Computed density of states near the Fermi level, bulk modulus and volume per atom for crystals of two elements

Here we have 14 crystals of two elements, and for each one the table lists the density of states near the Fermi level, bulk modulus and volume per atom, all calculated with PW91 in SIESTA 5.4.2.

| crystal | structure | DOS within 0.2 eV of the Fermi level (states/eV per atom) | bulk modulus (GPa) | volume per atom (Å³) |
|---|---|---|---|---|
| NbC | rock salt | 0.38 | 301.00 | 11.332 |
| FeCo | CsCl type | 0.63 | 197.35 | 11.594 |
| Mn3Si | Cu3Au type | 1.08 | 177.12 | 11.632 |
| CoSi2 | I4/mmm | 0.39 | 165.98 | 12.209 |
| BAs | rock salt | 0.40 | 125.12 | 12.647 |
| TiNi | CsCl type | 1.37 | 169.06 | 13.598 |
| TaRu3 | Cu3Au type | 1.15 | 286.59 | 14.904 |
| MgZn2 | cubic Laves | 0.22 | 87.81 | 16.135 |
| TiAu | CsCl type | 1.10 | 133.14 | 17.472 |
| MgAu | CsCl type | 0.28 | 98.88 | 17.830 |
| AlAs | rock salt | 0.42 | 82.50 | 18.923 |
| Au5Sb | R32 | 0.33 | 136.24 | 19.011 |
| GaAs | rock salt | 0.58 | 72.59 | 19.996 |
| ZrAs | rock salt | 0.51 | 122.73 | 20.652 |

If we look down the bulk modulus column, NbC has the highest bulk modulus, 301.00 GPa, while GaAs has the lowest bulk modulus, 72.59 GPa. Broadly, crystals with a higher bulk modulus have a smaller volume per atom, though not every pair follows this.

One exception is Au5Sb against MgZn2: Au5Sb has the higher bulk modulus (136.24 GPa against 87.81 GPa), yet its volume per atom is larger, 19.011 Å³ against 16.135 Å³. Swap one element for the next one down its group, keep the rest, and the bulk modulus decreases at every step: BAs 125.12 GPa, AlAs 82.50 GPa, GaAs 72.59 GPa. In bulk modulus, BAs and ZrAs are almost level, 125.12 GPa against 122.73 GPa. In volume per atom they are clearly apart, 12.647 Å³ against 20.652 Å³.